**Results for crystals that contain copper: minimum optical phonon frequency and maximum zone-centre phonon frequency without LO shift**

Listed below are 8 crystals that contain copper together with their minimum optical phonon frequency and maximum zone-centre phonon frequency without LO shift, as obtained from calculations with PET-OMat-S in UPET.

| crystal | structure | min. optical phonon at Γ (cm⁻¹) | max. phonon at Γ, no LO shift (cm⁻¹) |
|---|---|---|---|
| AlCu3 | Fm-3m | 155.0 | 285.2 |
| CaCuGeSe3 | P-6 | −99.8 | 242.6 |
| Cu2SnBi | Pmmn | 37.6 | 202.7 |
| AlCuSe2 | I-42d | 56.8 | 350.9 |
| Cu2Pt | CdI2 type | 80.5 | 244.9 |
| CoCuAs4 | P-1 | 74.5 | 291.4 |
| Cu2TeSe | P-6m2 | 84.8 | 162.5 |
| NiCuPd2Sn2 | Immm | 60.9 | 202.7 |

The highest minimum optical phonon frequency in the table belongs to AlCu3 (155.0 cm⁻¹), whereas the lowest minimum optical phonon frequency is found for CaCuGeSe3 (−99.8 cm⁻¹). The minimum optical phonon frequency and the maximum zone-centre phonon frequency without LO shift do not appear to be related in any systematic way for these crystals.

Where the table lists a negative phonon frequency, this should be read as an imaginary frequency, and the structure in this form is accordingly not stable.